## Debye temperature, elastic constant C44, Young's modulus and effective electron mass of crystals of space group F-43m

The following table gives Debye temperature, elastic constant C44, Young's modulus and effective electron mass for 8 crystals of space group F-43m, as calculated by the unnamed code at the PBEsol level.

| crystal | elastic Debye temperature (K) | C44 (GPa) | Young's modulus (GPa) | electron mass (mₑ) |
|---|---|---|---|---|
| Zn4SiSnO8 | 430 | 65 | 130 | 0.2 |
| SiPb6O8 | 201 | 27 | 53 | 0.4 |
| SiGe6O8 | 308 | 30 | 57 | 0.6 |
| TiNi4SiO8 | 560 | 65 | 185 | 1.7 |
| ZrSiO4 | 359 | 26 | 57 | 0.7 |
| SiGeO4 | 515 | 62 | 110 | 0.5 |
| Mg4SiSnO8 | 661 | 94 | 206 | 0.3 |
| SiSn6O8 | 253 | 28 | 55 | 0.4 |

Debye temperature: maximum 661 K for Mg4SiSnO8, minimum 201 K for SiPb6O8. Crystals with a higher Young's modulus tend to have a higher Debye temperature. Zn4SiSnO8 departs from the tendency relative to SiGeO4: Young's modulus 130 GPa against 110 GPa, Debye temperature 430 K against 515 K. Its Debye temperature is thus lower although its Young's modulus is higher. Debye temperature decreases at every step down the group in the series SiGe6O8 308 K, SiSn6O8 253 K, SiPb6O8 201 K.